# Comparing band gaps across crystals that contain carbon

Below are 6 crystals that contain carbon. Their band gaps come from calculations with SOGGA, run in VASP. The atomic positions and cell shapes had already been relaxed with r2SCAN+D3(BJ). The present calculations start from those structures. Unlike the other columns, the mean atomic mass was not computed. It is simply read off from the formula.

| crystal | structure | band gap (eV) | mean atomic mass (u) |
|---|---|---|---|
| FeC5O5 | C2/c | 3.62 | 17.8 |
| H4C5 | P2_1/c | 2.99 | 7.1 |
| C5F4 | P2_1/c | 2.98 | 15.1 |
| C5Cl4 | P2_1/c | 2.12 | 22.4 |
| C5Br4 | P2_1/c | 1.85 | 42.2 |
| H10C14SNO | P2_1/c | 1.17 | 8.9 |

The largest band gap in this set belongs to FeC5O5, and the smallest band gap belongs to H10C14SNO. Their values are 3.62 eV and 1.17 eV. The band gap does not follow the mean atomic mass in any obvious way. Neither one rises or falls with the other across the table. In C5F4 2.98 eV, C5Cl4 2.12 eV, C5Br4 1.85 eV, a single element is swapped for the next member of its group. With each swap the band gap goes down.